Crystals of space group Pnma that contain silicon: lattice parameter c, mean nearest-neighbour distance and lattice parameter b

So what we're looking at is lattice parameter c, mean nearest-neighbour distance and lattice parameter b for 8 crystals of space group Pnma that contain silicon, all calculated with LDA in SIESTA.

```
crystal  c (Å)  mean nearest-neighbour distance (Å)  b (Å)
TiPdSi   7.315                               2.4526  3.720
TiPtSi   7.299                               2.4493  3.754
TiCoSi   6.758                               2.3528  3.653
IrSi     6.267                               2.3992  3.199
PdSi     6.044                               2.4168  3.427
PtSi     5.908                               2.4187  3.581
CoSi     5.893                               2.2434  2.848
NiSi     5.451                               2.2479  3.346
```

Now compare lattice parameter b with lattice parameter c: crystals with a larger lattice parameter b mostly have a larger lattice parameter c too. Not every crystal fits, though. PtSi has a lattice parameter b of 3.581 Å against 3.199 Å for IrSi, but its lattice parameter c, at 5.908 Å, is smaller than the 6.267 Å of IrSi. Averaged over the 3 crystals that contain titanium, the lattice parameter c is 7.124 Å, while the others come to 5.913 Å. If we go down the group in the series NiSi 5.451 Å, PdSi 6.044 Å, PtSi 5.908 Å, the lattice parameter c changes direction along the way.